# Density, volume per atom and band gap for a set of crystals of space group R-3m that contain selenium

Listed here are density, volume per atom and band gap for 8 crystals of space group R-3m that contain selenium. They were obtained from calculations with the unnamed plane-wave code at the r2SCAN level. The mean atomic mass is not a calculated quantity. It follows directly from the chemical formula.

| crystal | density (g/cm³) | volume per atom (Å³) | band gap (eV) | mean atomic mass (u) |
|---|---|---|---|---|
| CoNiSe2 | 6.34 | 18.1 | 0.00 | 69 |
| Pt4GeSe5 | 11.15 | 18.6 | 0.00 | 125 |
| InCuSe2 | 6.90 | 20.2 | 0.00 | 84 |
| GaCuSe2 | 5.32 | 22.7 | 0.39 | 73 |
| Cd3HgSe4 | 7.64 | 23.2 | 0.00 | 107 |
| Mg4CdTe4Se | 5.19 | 25.5 | 0.37 | 80 |
| TlBiSe2 | 7.86 | 30.2 | 0.46 | 143 |
| Pb5Te3Se2 | 8.03 | 32.6 | 0.85 | 158 |

There is a tendency for the volume per atom to be larger in crystals whose band gap is larger, with some exceptions. A counterexample is GaCuSe2 against Cd3HgSe4: its band gap is larger (0.39 eV against 0.00 eV), but its volume per atom of 22.7 Å³ is smaller than the 23.2 Å³ of Cd3HgSe4.